Calculations with PBEsol in VASP gave the defect formation energy and density of states near the Fermi level of 18 point defects in crystals that contain germanium shown in the table.

```
crystal      crystal structure                                                                        defect  defect formation energy (eV)  DOS within 0.4 eV of the Fermi level (states/eV per atom)
Ba2SiGe                   Amm2                                             Ba interstitial, cell of 29 atoms                         2.514                                                        0.5
Mo3Ge                    Pm-3n                                                  Mo vacancy, cell of 31 atoms                         1.711                                                        0.5
WSiGe                     I4mm                                            W-on-Ge antisite, cell of 27 atoms                         2.869                                                        0.3
GeSn               zinc blende                                             Sn interstitial, cell of 33 atoms                         2.735                                                        0.2
Si2GeC                   P-4m2                                            C-on-Si antisite, cell of 32 atoms                         2.686                                                        0.2
NiPd2RuGe2               P-4m2                                           Ru-on-Ni antisite, cell of 24 atoms                         1.390                                                        0.8
Ti2SiGe                   P2/m  Si-on-Ti antisite, +1.5% biaxial strain in the (001) plane, cell of 24 atoms                         1.466                                                        0.6
Hf3Ge2                  P4/mbm                                    Hf vacancy (6-fold site), cell of 29 atoms                         2.131                                                        0.6
Ti4Si3Ge                  P2/m                                    Ti vacancy (site 2 of 2), cell of 31 atoms                         1.892                                                        0.6
YAl2Ge2                  P-3m1                                                   Y vacancy, cell of 29 atoms                         2.689                                                        0.2
Ge7C                      C2/m                                    Ge vacancy (site 1 of 5), cell of 31 atoms                         1.986                                                        0.2
Pt2SiGe                   P4mm                                           Si-on-Ge antisite, cell of 32 atoms                        -0.639                                                        0.2
Si6GeC5                     Cm                                    Si vacancy (site 4 of 6), cell of 23 atoms                         0.974                                                        0.2
Ge6SnC                    P3m1                                    Ge vacancy (site 6 of 6), cell of 31 atoms                         1.909                                                        0.2
Ge5C                     I-4m2                                    Ge vacancy (site 1 of 3), cell of 29 atoms                         0.469                                                        0.1
Ta5Ge3                  I4/mcm                                   Ta vacancy (11-fold site), cell of 31 atoms                         2.341                                                        0.4
PdPt3Si2Ge2                 Pm                                           Ge-on-Pd antisite, cell of 32 atoms                         2.772                                                        0.3
Ti5Ge3                P6_3/mcm                                              H interstitial, cell of 33 atoms                        -0.662                                                        0.8
```

The largest value of defect formation energy belongs to the W-on-Ge antisite in WSiGe (2.869 eV), the smallest to the H interstitial in Ti5Ge3 (-0.662 eV). The values of density of states near the Fermi level give no clear indication of defect formation energy here. For the 3 entries that contain titanium, the mean defect formation energy is 0.899 eV. It is 1.902 eV for all other entries. The defects are neutral. Their energies refer to atoms exchanged with the pure elements.